## Electron affinity, minimum direct gap, ionisation energy and mean nearest-neighbour distance of films with (10-10) faces

The table gives calculated electron affinity, minimum direct gap, ionisation energy and mean nearest-neighbour distance for 12 films with (10-10) faces. The calculations were done in the unnamed code at the PBEsol level.

| crystal | crystal structure | film | electron affinity (eV) | minimum direct gap (eV) | ionisation energy (eV) | mean nearest-neighbour distance (Å) |
|---|---|---|---|---|---|---|
| Sc2Al3GaN6(10-10) | – | 9 Å, Sc at the surface | 1.732 | 2.2 | 3.9 | 1.92 |
| ScGaN2(10-10) | R-3m | 5.4 Å | 2.663 | 0.9 | 3.6 | 1.93 |
| GaIn5N6(10-10) | P31m | 5.2 Å | 4.792 | 0.3 | 5.1 | 2.03 |
| K2TiF6(10-10) | P-3m1 | 4.9 Å | 2.310 | 5.0 | 7.2 | 2.06 |
| CdO(10-10) | wurtzite | 6.3 Å | 5.331 | 0.6 | 5.9 | 2.10 |
| AlP(10-10) | wurtzite | 10.0 Å | 3.978 | 1.8 | 5.7 | 2.32 |
| LiAgCl2(10-10) | R-3m | 6.4 Å | 4.635 | 1.3 | 5.9 | 2.37 |
| AlAs(10-10) | wurtzite | 13.9 Å | 3.954 | 1.6 | 5.4 | 2.43 |
| CdS(10-10) | wurtzite | 3.6 Å | 3.773 | 2.0 | 5.7 | 2.44 |
| AlGaInAs3(10-10) | – | 7 Å, As at the surface | 4.041 | 0.9 | 4.9 | 2.46 |
| Al2Ga3InSb6(10-10) | P31m | 13.1 Å | 4.035 | 0.9 | 4.8 | 2.65 |
| BaCl2(10-10) | P-62m | 20.7 Å | 2.339 | 4.5 | 6.8 | 3.06 |

Most of the time, the crystals whose minimum direct gap is larger are the ones whose electron affinity is smaller. This does not hold for AlP(10-10) and ScGaN2(10-10), though: the minimum direct gap of AlP(10-10) is larger (1.8 eV compared with 0.9 eV), yet its electron affinity is larger than that of ScGaN2(10-10) (3.978 eV compared with 2.663 eV). Of all the crystals in the table, CdO(10-10) has the largest electron affinity (5.331 eV) and Sc2Al3GaN6(10-10) the smallest (1.732 eV).